The entries of the following table give the distance to the site's neighbours and change in volume per atom of 12 point defects in crystals that contain zinc, as computed with r2SCAN in the unnamed plane-wave code.

```
crystal     crystal structure                      defect  mean distance to neighbours (Å)  change in volume (%)
BaZnSnSb2              Cmc2_1   S-doped, cell of 30 atoms                             3.21                 -0.79
ZnAg2SiTe4                I-4                      20% Sb                             2.88                  2.00
ZnCdHgS3                   Cm  Se-doped, cell of 36 atoms                             2.62                  0.72
ZnGa2SiAs4              I-42m  Cd-doped, cell of 40 atoms                             2.58                  0.99
MgZnSe2                  P3m1                      25% Ga                             2.58                  0.68
ZnS                    P6_3mc  Ge-doped, cell of 36 atoms                             2.58                  2.00
Zn5Se2S3                I-4m2  Al-doped, cell of 50 atoms                             2.29                  1.02
Mg2Zn3O5                 R-3m   Y-doped, cell of 40 atoms                             2.21                  4.72
Ba2ZnAsN               P2_1/m  In-doped, cell of 40 atoms                             2.11                  1.24
MgZnSn2O6                  R3  Al-doped, cell of 40 atoms                             1.92                 -0.40
MgZn6CdO8                  Cm                    16.7% Al                             1.81                 -0.37
ScZnAlO4                  R3m  Si-doped, cell of 28 atoms                             1.75                  0.47
```

Among all entries, the largest change in volume per atom is found for Y-doped Mg2Zn3O5 and the smallest change in volume per atom for S-doped BaZnSnSb2, with values of 4.72 % and -0.79 % respectively. Comparing the distance to the site's neighbours with the change in volume per atom across the table reveals no clear trend.